**Calculated work function, mean nearest-neighbour distance and surface energy of films that contain silicon**

The table below lists the work function, mean nearest-neighbour distance and surface energy of 10 films that contain silicon, as calculated with PBEsol in Quantum ESPRESSO.

| crystal | crystal structure | film | work function (eV) | mean nearest-neighbour distance (Å) | surface energy (J/m²) |
|---|---|---|---|---|---|
| NiPtSi2(010) | Pmc2_1 | 11.6 Å | 4.778 | 2.31 | 2.33 |
| TiSi(110) | rock salt | 5.3 Å | 4.484 | 2.48 | 2.20 |
| NbSi2(0001) | P6_222 | 10.9 Å | 4.134 | 2.57 | 2.54 |
| VCoNiSi3(11-20) | R3m | 5.7 Å | 4.731 | 2.27 | 2.28 |
| RuSi(001) | P2_13 | 9.4 Å | 4.693 | 2.40 | 2.43 |
| NiSi(001) | P2_13 | 4.5 Å | 4.753 | 2.27 | 1.19 |
| ZrSiTe(100) | P4/nmm | 9.3 Å | 4.380 | 2.73 | 1.57 |
| VSi2(0001) | P6_422 | 10.5 Å | 4.212 | 2.46 | 2.43 |
| TiCoSi(010) | Pnma | 3.7 Å | 4.498 | 2.32 | 2.59 |
| TiNiSi4(11-20) | R-3m | 7.3 Å | 4.582 | 2.32 | 1.64 |

- In general, crystals with a larger mean nearest-neighbour distance have a smaller work function, although the relation is not strict.
- This does not hold for NiPtSi2(010) and VCoNiSi3(11-20). The mean nearest-neighbour distance is 2.31 Å for NiPtSi2(010) and 2.27 Å for VCoNiSi3(11-20), whereas the work function is 4.778 eV for NiPtSi2(010) and 4.731 eV for VCoNiSi3(11-20), so that the work function of NiPtSi2(010) is larger.
- The largest work function in the table belongs to NiPtSi2(010) (4.778 eV). The smallest belongs to NbSi2(0001) (4.134 eV).
- The 4 crystals that contain nickel have a mean work function of 4.711 eV, compared with 4.400 eV for the remaining crystals.